The following table reports calculated density and lattice parameter a for 7 crystals of the CsCl type, obtained with PBEsol in VASP 6.6.1. Unlike the other columns, the mean atomic mass does not result from the calculations and is obtained from the formula alone.

| crystal | density (g/cm³) | a (Å) | mean atomic mass (u) |
|---|---|---|---|
| CsF | 5.448 | 3.591 | 75.95 |
| ZrSi | 5.601 | 3.283 | 59.65 |
| PtRu | 16.946 | 3.073 | 148.07 |
| MnGa | 7.811 | 2.981 | 62.33 |
| InBi | 9.614 | 3.824 | 161.90 |
| NbRu | 10.430 | 3.137 | 96.99 |
| PbS | 8.662 | 3.580 | 119.63 |

- In general, the mean atomic mass increases with the density, so that a higher density mostly goes along with a higher mean atomic mass.
- For ZrSi and CsF the trend is reversed: ZrSi has the higher density of the two (5.601 g/cm³ against 5.448 g/cm³), while its mean atomic mass is lower (59.65 u against 75.95 u).
- The density follows from the mean atomic mass divided by the volume per atom. With the mass in u and the volume in Å³, multiplying by 1.6605 gives the density in g/cm³.
- Of all entries, the density is highest for PtRu, at 16.946 g/cm³, and lowest for CsF, at 5.448 g/cm³.